## Calculated defect formation energy and maximum shift of a host atom of gallium vacancies

This table holds calculated values for 19 gallium vacancies. It gives their defect formation energy and maximum shift of a host atom. PET-OMat-S in UPET 0.3.1 was used.

```
crystal     crystal structure                                                defect  defect formation energy (eV)  max. shift of a host atom (Å)
GaPbBO4                  Pnma                          Ga vacancy, cell of 27 atoms                           9.0                           0.43
AlGaO3                    R3c                          Ga vacancy, cell of 39 atoms                           8.4                           0.22
InGaZnO4                  R3m                          Ga vacancy, cell of 27 atoms                           8.2                           0.39
AlGaInN3                   Cm            Ga vacancy (site 2 of 2), cell of 35 atoms                           7.2                           0.27
GaInN2                    R3m                          Ga vacancy, cell of 27 atoms                           6.6                           0.41
YGa2N3                   P3m1            Ga vacancy (site 1 of 2), cell of 23 atoms                           6.3                           0.30
GaCuO2                   R-3m                          Ga vacancy, cell of 27 atoms                           5.8                           0.20
AlGa3P4                  Pmm2            Ga vacancy (site 2 of 2), cell of 31 atoms                           4.5                           0.11
Ga3InP4                   R3m            Ga vacancy (site 3 of 3), cell of 31 atoms                           4.0                           0.22
AlGa5Sb3P3               P3m1            Ga vacancy (site 4 of 5), cell of 35 atoms                           3.2                           0.14
Al3GaBiAs3                R3m                          Ga vacancy, cell of 31 atoms                           2.6                           0.27
GaIn2SbAs2               Imm2                          Ga vacancy, cell of 29 atoms                           2.5                           0.42
Ga3SbAsP                 P3m1  Ga vacancy (next to 3 As and 1 Sb), cell of 23 atoms                           2.3                           0.42
Zr4AlGaC2               P-6m2                          Ga vacancy, cell of 31 atoms                           2.3                           0.12
Ga3Sb2As                I-4m2           Ga vacancy (next to 4 Sb), cell of 29 atoms                           1.8                           0.38
Li4Ga2PdPt                R3m            Ga vacancy (8-fold site), cell of 31 atoms                           1.6                           0.80
CaGa2                P6_3/mmc                          Ga vacancy, cell of 23 atoms                           1.6                           0.43
Al2Ga2SbN3                 Pm            Ga vacancy (next to 1 N), cell of 31 atoms                           0.7                           0.15
AlGa                       Pm  Ga vacancy (next to 5 Al and 7 Ga), cell of 31 atoms                           0.2                           0.17
```

The maximum shift of a host atom is largest for the Ga vacancy in Li4Ga2PdPt (0.80 Å) and smallest for the Ga vacancy in AlGa3P4 (0.11 Å). The maximum shift of a host atom varies without a clear pattern as the defect formation energy changes. Mean maximum shift of a host atom of the 8 crystals that contain aluminium: 0.18 Å. Mean maximum shift of a host atom of the others: 0.40 Å. All defects are neutral. Atoms are exchanged with the pure elements.